Table of ionisation energy, electron affinity and band gap for films with (11-20) faces

The following table covers 9 films with (11-20) faces and gives their ionisation energy, electron affinity and band gap as calculated with SCAN in VASP. A prior PBE relaxation fixes the structures used here.

| crystal | crystal structure | film | ionisation energy (eV) | electron affinity (eV) | band gap (eV) |
|---|---|---|---|---|---|
| BN(11-20) | wurtzite | 12.8 Å | 7.0 | 2.4 | 4.5 |
| AlN(11-20) | wurtzite | 7.8 Å | 5.9 | 2.7 | 3.2 |
| Sc3AlN4(11-20) | R-3m | 4.7 Å | 3.5 | 3.3 | 0.3 |
| Ge(11-20) | P6_3/mmc | 12.2 Å, H-capped | 4.5 | 3.5 | 1.0 |
| Al2PN(11-20) | P3m1 | 8.7 Å | 5.3 | 3.8 | 1.5 |
| Mg2ZnCdO4(11-20) | P3m1 | 5.1 Å | 5.8 | 3.8 | 2.0 |
| ZnCdBrN(11-20) | R3m | 3.5 Å | 4.6 | 4.1 | 0.5 |
| Al3Sb2As(11-20) | P3m1 | 6.4 Å | 5.3 | 5.0 | 0.3 |
| Al4GaP5(11-20) | R3m | 5.8 Å | 5.8 | 5.1 | 0.7 |

- BN(11-20) tops the table in ionisation energy with 7.0 eV. Sc3AlN4(11-20) sits at the bottom with 3.5 eV.
- The ionisation energy and the band gap mostly increase together across the table.
- One exception is Al3Sb2As(11-20) compared with Ge(11-20). Its ionisation energy is higher (5.3 eV against 4.5 eV), while its band gap is smaller (0.3 eV against 1.0 eV).
- Another exception involves Al4GaP5(11-20) and Al2PN(11-20). Al4GaP5(11-20) shows the higher ionisation energy, 5.8 eV versus 5.3 eV, but its band gap of 0.7 eV is smaller than the 1.5 eV of Al2PN(11-20).
- AlN(11-20) and Al4GaP5(11-20) have nearly the same ionisation energy, 5.9 eV and 5.8 eV, but clearly different band gaps, 3.2 eV and 0.7 eV.